Calculated mean nearest-neighbour distance and formation energy of crystals that contain niobium

For each of the 12 crystals that contain niobium below, the mean nearest-neighbour distance and formation energy were calculated with LDA, using SIESTA.

```
crystal	structure	mean nearest-neighbour distance (Å)	formation energy (eV/atom)
Nb3Ge2SnC2	P3m1	2.25	0.4625
Nb2AgRu3	R-3m	2.68	0.2827
Sc2TaNbAg4	Pmm2	2.81	0.0745
Ta2NbMoC4	Cmm2	2.21	-0.2757
TaNbW2As8	Cm	2.57	-0.3073
TaNb3Sb2As2	Pmm2	2.66	-0.3768
TaNb3C4	P-6m2	2.12	-0.4647
TiNbB2	P4/mmm	2.25	-0.5526
TiNbAlC	P-3m1	2.30	-0.6992
Cs3TaNb2O9	P4mm	2.09	-2.9337
TaNbO5	I4mm	1.89	-2.9463
Ca2NbO4	I4/mmm	2.04	-3.3283
```

Crystals with a larger mean nearest-neighbour distance generally have a higher formation energy as well, though not without exception. The tendency does not hold for TaNb3Sb2As2 and Nb3Ge2SnC2. Although TaNb3Sb2As2 has a larger mean nearest-neighbour distance (2.66 Å, against 2.25 Å for Nb3Ge2SnC2), its formation energy of -0.3768 eV/atom is lower than the 0.4625 eV/atom of Nb3Ge2SnC2.